# Calculated distance to the site's neighbours, change in volume per atom and density of states near the Fermi level of point defects in crystals that contain lead

Using VASP 6.6.1 at the r2SCAN level, the distance to the site's neighbours, change in volume per atom and density of states near the Fermi level were computed for 15 point defects in crystals that contain lead, and the table below reports them.

| crystal | crystal structure | defect | mean distance to neighbours (Å) | change in volume (%) | DOS within 0.4 eV of the Fermi level (states/eV per atom) |
|---|---|---|---|---|---|
| GePb | zinc blende | 25% Bi | 2.8082 | 3.0 | 0.250 |
| Na2CdPb | F-43m | Bi-doped, cell of 32 atoms | 3.3446 | 2.8 | 0.215 |
| Si5Ge6Pb | P3m1 | 6.67% Bi | 2.7484 | 2.7 | 0.144 |
| CaSnPb2 | P4/mmm | 25% Sr | 3.5023 | 1.3 | 0.399 |
| GePb2C | R3m | 14.3% N | 2.4232 | 0.5 | 0.289 |
| La5Pb3 | P6_3/mcm | 16.7% Cd | 3.5941 | −0.5 | 1.018 |
| NbPbO3 | cubic perovskite | Al-doped, cell of 40 atoms | 2.9059 | −0.5 | 0.358 |
| La4Pb3 | I-43d | Ag-doped, cell of 28 atoms | 3.4298 | −0.9 | 0.618 |
| Mg2Pb | antifluorite | 12.5% Al | 2.8457 | −1.0 | 0.139 |
| SrYPb6 | Fm-3m | Ag-doped, cell of 32 atoms | 3.4123 | −1.3 | 0.429 |
| PdPb2 | I4/mcm | Ga-doped, cell of 24 atoms | 3.3482 | −1.5 | 0.457 |
| Ag5Pb2O6 | P-31m | 16.7% In | 2.1939 | −1.6 | 0.078 |
| TaPbS2 | P6_3/mmc | 25% Ga | 2.7419 | −2.3 | 0.320 |
| Ge8Pb3C | Pm | 12.5% P | 2.4048 | −2.6 | 0.315 |
| Si5Pb | P3m1 | Ga-doped, cell of 24 atoms | 2.3770 | −2.9 | 0.088 |

Comparing the columns shows that a larger distance to the site's neighbours mostly accompanies a higher density of states near the Fermi level, even if the pattern has exceptions. A counterexample appears with Ge8Pb3C with 12.5% P and Mg2Pb with 12.5% Al: with 0.315 states/eV per atom against 0.139 states/eV per atom, Ge8Pb3C with 12.5% P has the higher density of states near the Fermi level, and still its distance to the site's neighbours is smaller, at 2.4048 Å compared with 2.8457 Å.